## Results: lattice parameter a, band gap and density of crystals of space group P3m1 that contain selenium

The table below lists the lattice parameter a, band gap and density of 7 crystals of space group P3m1 that contain selenium, as calculated with WC in SIESTA.

```
crystal       a (Å)  band gap (eV)  density (g/cm³)
Pb3TeSeS     4.3720          0.466             8.05
CdPbTeSe     4.3502          0.556             6.23
Mg3Cd3Se5S   4.2373          1.269             4.35
Cd3HgSeS3    4.1951          0.471             5.70
Mg2Mn2Te3Se  4.0629          0.000             5.40
Mg2Zn2SeS3   3.9712          1.999             3.32
Cu2SeS       3.6742          0.000             5.29
```

The smallest lattice parameter a was calculated for Cu2SeS, 3.6742 Å, whereas Pb3TeSeS reaches the largest lattice parameter a in the set, 4.3720 Å. A broad positive relation between lattice parameter a and density is observed: a larger lattice parameter a mostly goes with a higher density. Compare Mg3Cd3Se5S and Mg2Mn2Te3Se: the lattice parameter a is larger for Mg3Cd3Se5S (4.2373 Å against 4.0629 Å), whereas the density of Mg3Cd3Se5S is lower (4.35 g/cm³ against 5.40 g/cm³). This does not follow the tendency. The 3 crystals that contain tellurium have a mean lattice parameter a of 4.2617 Å, against 4.0194 Å for the rest.